A table of defect formation energy, maximum shift of a host atom and outward shift of the neighbours for gallium vacancies

Using MACE with MACE-MPA-0, the defect formation energy, maximum shift of a host atom and outward shift of the neighbours were calculated for 10 gallium vacancies, and the table below gives the values.

```
crystal	crystal structure	defect	defect formation energy (eV)	max. shift of a host atom (Å)	mean outward shift of neighbours (Å)
Al2Ga2InN5	R3m	Ga vacancy (site 2 of 2), cell of 29 atoms	6.69	0.27	0.239
AlGa5N6	Cm	Ga vacancy (site 2 of 5), cell of 35 atoms	6.07	0.23	0.176
Ga3InN4	P6_3mc	Ga vacancy, cell of 31 atoms	6.32	0.21	0.139
GaAl3N4	C222	Ga vacancy, −2.4% biaxial strain in the (110) plane, cell of 31 atoms	6.96	0.14	0.135
Ga3InO6	Cm	Ga vacancy (site 3 of 3), cell of 29 atoms	9.45	0.22	0.077
Be4GaRe	F-43m	Ga vacancy, cell of 23 atoms	2.49	0.02	-0.011
GaIn3P4	P-4m2	Ga vacancy, +1.6% biaxial strain in the (001) plane, cell of 31 atoms	2.82	0.14	-0.095
LaGa3Pd2	P6/mmm	Ga vacancy, cell of 35 atoms	1.15	0.32	-0.129
AlGa5P6	Pm	Ga vacancy (site 4 of 5), cell of 23 atoms	2.83	0.17	-0.163
Ga6Te3SeS2	–	Ga vacancy (next to 1 Ga and 3 Te), sheet, cell of 35 atoms	1.63	1.42	-0.313
```

Of all the entries, the Ga vacancy in Ga3InO6 reaches the highest defect formation energy and the Ga vacancy in LaGa3Pd2 the lowest defect formation energy, at 9.45 eV and 1.15 eV respectively. A tendency can be seen for the defect formation energy to be higher in crystals whose outward shift of the neighbours is larger. For the Ga vacancy in AlGa5N6 and the Ga vacancy in Ga3InO6 the tendency does not hold. With 0.176 Å, the outward shift of the neighbours of the Ga vacancy in AlGa5N6 is larger than the 0.077 Å of the Ga vacancy in Ga3InO6, yet its defect formation energy, 6.07 eV, is lower than 9.45 eV. The 4 crystals that contain nitrogen have a mean defect formation energy of 6.51 eV, the others one of 3.40 eV.

Only neutral defects are treated. For their energies, atoms are exchanged with the pure elements.